Calculated volume per atom and elastic constant C33 of crystals that contain tantalum

Calculated with r2SCAN in the unnamed plane-wave code, the volume per atom and elastic constant C33 of 11 crystals that contain tantalum are collected in the table below.

| crystal | structure | volume per atom (Å³) | C33 (GPa) |
|---|---|---|---|
| TiTa3Ru2 | P4/mmm | 16.162 | 281 |
| Zr2TaC2N | P-3m1 | 12.033 | 495 |
| TaNbC | P-3m1 | 13.968 | 488 |
| TaNb2P3 | P-6m2 | 15.941 | 424 |
| NaTaO3 | R3c | 11.833 | 241 |
| TaSiC2 | P-4m2 | 12.342 | 343 |
| Ta2Pt | I4/mcm | 17.561 | 509 |
| TaWGe | I4mm | 16.149 | 414 |
| Ta2V2Si4As3P | I4mm | 14.937 | 366 |
| TaCu3S4 | I-42m | 18.688 | 108 |
| ZrTaC2 | P-3m1 | 12.020 | 533 |

The elastic constant C33 ranges from 108 GPa for TaCu3S4 to 533 GPa for ZrTaC2. For these crystals, knowing the volume per atom says little about the elastic constant C33. Consider Zr2TaC2N and NaTaO3: the volumes per atom are nearly equal, 12.033 Å³ and 11.833 Å³, but the elastic constants C33 are 495 GPa and 241 GPa.